# Table of work function and density of states near the Fermi level for films with (001) faces that contain germanium

We calculate the work function and density of states near the Fermi level of 19 films with (001) faces that contain germanium with LDA, using VASP, and collect the results in the table below. We relax the crystal structures with PBEsol before these calculations.

```
crystal          crystal structure                     film  work function (eV)  DOS within 0.2 eV of the Fermi level (states/eV per atom)
MoGe2(001)                    Pnma                   17.1 Å               4.237                                                      0.317
AlNi4Ge3(001)                    –  12 Å, Al at the surface               4.161                                                      0.325
Ni2SiGe(001)                P2_1/m                   17.0 Å               4.690                                                      0.348
Pt2SiGe(001)                P2_1/c                    7.3 Å               5.058                                                      0.360
NiPdSiGe(001)               P2_1/m                   18.0 Å               4.763                                                      0.363
Ni4SiGe3(001)                    –  12 Å, Si at the surface               4.575                                                      0.425
IrGe(001)                        –   9 Å, Ge at the surface               4.850                                                      0.435
CoNiSiGe(001)               P2_1/m                   17.5 Å               4.767                                                      0.461
NiGe(001)                     Pnma                    8.6 Å               4.753                                                      0.489
RhGe(001)                    P2_13                   12.1 Å               4.801                                                      0.505
Ti2WGe6(001)                  C222                   20.1 Å               4.198                                                      0.529
Ta3Si4Ge2(001)                C222                   19.9 Å               4.468                                                      0.533
Ta3Si2Ge4(001)                C222                   20.0 Å               4.606                                                      0.557
ThGe2(001)                       –  10 Å, Th at the surface               3.779                                                      0.576
Ir3Ge2Pb(001)                    –   9 Å, Pb at the surface               4.526                                                      0.586
TiW2Si2Ge(001)                   –  12 Å, Ti at the surface               3.575                                                      0.727
MnGe(001)                    P2_13                    4.7 Å               4.659                                                      0.758
TiSiGe(001)                   C2/c                    8.6 Å               4.088                                                      0.821
NiPd2RuGe2(001)              P-4m2                   12.8 Å               5.027                                                      0.889
```

We find no clear link between work function and density of states near the Fermi level in these data. For density of states near the Fermi level, the values run between 0.317 states/eV per atom for MoGe2(001) and 0.889 states/eV per atom for NiPd2RuGe2(001).